## Calculated band gap and effective hole mass of crystals that contain arsenic

We calculated the band gap and effective hole mass for 7 crystals that contain arsenic with RPBE in GPAW 26.7.0, and the results are listed below. A different method, PBEsol, was used earlier to relax the crystal structures. The mean atomic mass only depends on which atoms are in the formula, so it is not part of the calculated results.

| crystal | mean atomic mass (u) | band gap (eV) | hole mass (mₑ) |
|---|---|---|---|
| Si2As3PO14 (P1) | 27 | 2.697 | 2.4 |
| AlInAsN3 (P2_1) | 43 | 1.315 | 1.7 |
| Cd2Ag2AsPO8 (Amm2) | 48 | 0.623 | 2.0 |
| Al2GaIn3As3P3 (Cm) | 65 | 0.664 | 0.2 |
| ScGaAs2 (P3m1) | 66 | 0.912 | 0.2 |
| AlInAs2 (R3m) | 73 | 0.719 | 0.1 |
| Au3AsS3 (R3c) | 109 | 1.555 | 0.9 |

There is a tendency here: a larger effective hole mass usually goes along with a lower mean atomic mass. The trend is not followed by Au3AsS3 and Al2GaIn3As3P3. The effective hole mass of Au3AsS3 is larger (0.9 mₑ, against 0.2 mₑ for Al2GaIn3As3P3), while the mean atomic mass of Au3AsS3, at 109 u, is higher than the 65 u of Al2GaIn3As3P3.